Comparison of formation energy and Fermi velocity across crystals of space group I4mm

All 6 crystals of space group I4mm in the table were calculated in Quantum ESPRESSO with PBE, and the formation energy and Fermi velocity given are the resulting values.

```
crystal  formation energy (eV/atom)  mean Fermi velocity (×10⁵ m/s)
CoNiPd                         0.03                             3.1
FeCoPd                         0.01                             3.0
FeCoNi                        -0.01                             2.7
AlCoAg                        -0.08                             4.4
VWSi                          -0.21                             3.6
HfPdBi                        -0.34                             5.3
```

Broadly speaking, crystals whose Fermi velocity is higher mostly have a lower formation energy. Comparing CoNiPd and FeCoNi shows an exception. The Fermi velocity is higher for CoNiPd (3.1 ×10⁵ m/s) than for FeCoNi (2.7 ×10⁵ m/s). The formation energy, however, is higher for CoNiPd (0.03 eV/atom) than for FeCoNi (-0.01 eV/atom). CoNiPd has the highest formation energy in the table, at 0.03 eV/atom, while HfPdBi has the lowest formation energy, at -0.34 eV/atom.